# Crystals that contain palladium: maximum zone-centre phonon frequency without LO shift, mean nearest-neighbour distance and Debye temperature

Here are maximum zone-centre phonon frequency without LO shift, mean nearest-neighbour distance and Debye temperature of 9 crystals that contain palladium. Every number comes from a PBEsol calculation in VASP 6.6.1.

| crystal | max. phonon at Γ, no LO shift (cm⁻¹) | mean nearest-neighbour distance (Å) | elastic Debye temperature (K) |
|---|---|---|---|
| Co3Pd (Cu3Au type) | 242.9 | 2.5389 | 479.6 |
| NiPdSi2 (Pmn2_1) | 435.0 | 2.3339 | 446.2 |
| Zr3Al3Cu2Pd (P-62m) | 348.3 | 2.5995 | 433.3 |
| ZrPdSn (half-Heusler) | 199.3 | 2.7321 | 327.7 |
| Ca4PdS6 (R-3c) | 292.6 | 2.5591 | 315.2 |
| Cu3Pd3Sn2 (P-6m2) | 222.2 | 2.6843 | 290.3 |
| In3Pd2 (P-3m1) | 180.7 | 2.7406 | 272.1 |
| PdPtTe4 (P-3m1) | 188.4 | 2.6952 | 218.0 |
| Rb2PdBr6 (Fm-3m) | 259.9 | 2.7320 | 132.2 |

Maximum zone-centre phonon frequency without LO shift ranges from 180.7 cm⁻¹ for In3Pd2 to 435.0 cm⁻¹ for NiPdSi2. Sorting by mean nearest-neighbour distance roughly reverses the order by maximum zone-centre phonon frequency without LO shift, with a larger mean nearest-neighbour distance usually meaning a lower maximum zone-centre phonon frequency without LO shift. Zr3Al3Cu2Pd goes against this: its mean nearest-neighbour distance is larger than that of Co3Pd (2.5995 Å against 2.5389 Å), yet its maximum zone-centre phonon frequency without LO shift is higher (348.3 cm⁻¹ against 242.9 cm⁻¹).